We calculate the effective electron mass and band gap of 6 crystals of four elements with r2SCAN-L, using VASP, and collect the values in the table below. Before these calculations, we relax all crystal structures with r2SCAN. The calculations do not produce the mean atomic mass. It comes directly from the chemical formula.

```
crystal,electron mass (mₑ),band gap (eV),mean atomic mass (u)
Mg4PbSe2S3 (I4mm),0.37,1.248,56
HfZnCu2S4 (I-4),0.61,1.443,62
CsRb3Pb4Br12 (Pm),0.68,3.077,109
CsRbPb2Br6 (Pmn2_1),0.70,3.091,111
Cs3RbPb4Br12 (Pm),0.72,3.106,114
Sc2AlGaN4 (I-4),1.83,2.935,30
```

Mg4PbSe2S3 marks the lower end of the effective electron mass values with 0.37 mₑ, and Sc2AlGaN4 the upper end with 1.83 mₑ. In general, the band gap rises with the effective electron mass, although not in every case. Sc2AlGaN4 departs from this tendency: its effective electron mass is larger than that of CsRbPb2Br6 (1.83 mₑ against 0.70 mₑ), yet its band gap is smaller (2.935 eV against 3.091 eV).